Calculated electron affinity, surface energy and ionisation energy of films that contain gallium

Each of the 7 films that contain gallium in the table was calculated with PBEsol in VASP, and the rows give the resulting electron affinity, surface energy and ionisation energy.

```
crystal          crystal structure    film  electron affinity (eV)  surface energy (J/m²)  ionisation energy (eV)
BaLiGaP2(100)                I-4m2   7.9 Å                     3.7                  0.770                    3.80
GaIn4Sb5(11-20)                R3m   6.8 Å                     4.5                  0.469                    4.62
GaInAsP(010)                    Cm  10.2 Å                     4.2                  0.649                    5.07
GaIn3P4(010)                    Cm   8.1 Å                     3.8                  0.603                    5.41
Al2GaAs3(100)                 Imm2   4.0 Å                     3.8                  0.638                    5.52
Ga3In2P5(11-20)                R3m   4.0 Å                     3.8                  0.591                    5.53
GaInSeS(100)                Pmn2_1   7.7 Å                     4.6                  0.443                    5.74
```

As a rule, where the electron affinity is larger, the surface energy is lower. GaInAsP(010) and GaIn3P4(010) go against this tendency: GaInAsP(010) has the larger electron affinity (4.2 eV against 3.8 eV), yet its surface energy is higher, 0.649 J/m² against 0.603 J/m². Splitting the table into the 4 crystals that contain phosphorus and the rest gives mean electron affinity values of 3.9 eV and 4.3 eV. In the electron affinity column, the top value is found for GaInSeS(100) and the bottom value for BaLiGaP2(100), 4.6 eV and 3.7 eV respectively.